For 9 crystals of space group P4/mmm, the table gives the mean nearest-neighbour distance and density of states near the Fermi level that TM calculations in VASP 6.6.1 yield. The formula alone fixes the mean atomic mass, so this column does not depend on the calculations.

```
crystal    mean nearest-neighbour distance (Å)  mean atomic mass (u)  DOS within 0.2 eV of the Fermi level (states/eV per atom)
AuPd2Sn                                 2.8330                   132                                                        0.6
NbPtRu2                                 2.7406                   123                                                        0.8
AgPd2Sn                                 2.8133                   110                                                        0.6
CuPd2Sn                                 2.7571                    99                                                        0.4
TaRuPb2O6                               2.1313                    79                                                        0.2
TiAl2Pt                                 2.6839                    74                                                        0.4
Al2SbAs                                 2.7229                    63                                                        0.5
AlNi2Cu                                 2.4724                    52                                                        0.3
LuAl2GaO6                               1.9730                    39                                                        0.3
```

The mean nearest-neighbour distance and the density of states near the Fermi level tend to rise together: a larger mean nearest-neighbour distance usually comes with a higher density of states near the Fermi level. AuPd2Sn runs against this tendency: its mean nearest-neighbour distance is larger than that of NbPtRu2 (2.8330 Å against 2.7406 Å), yet its density of states near the Fermi level is lower (0.6 states/eV per atom against 0.8 states/eV per atom).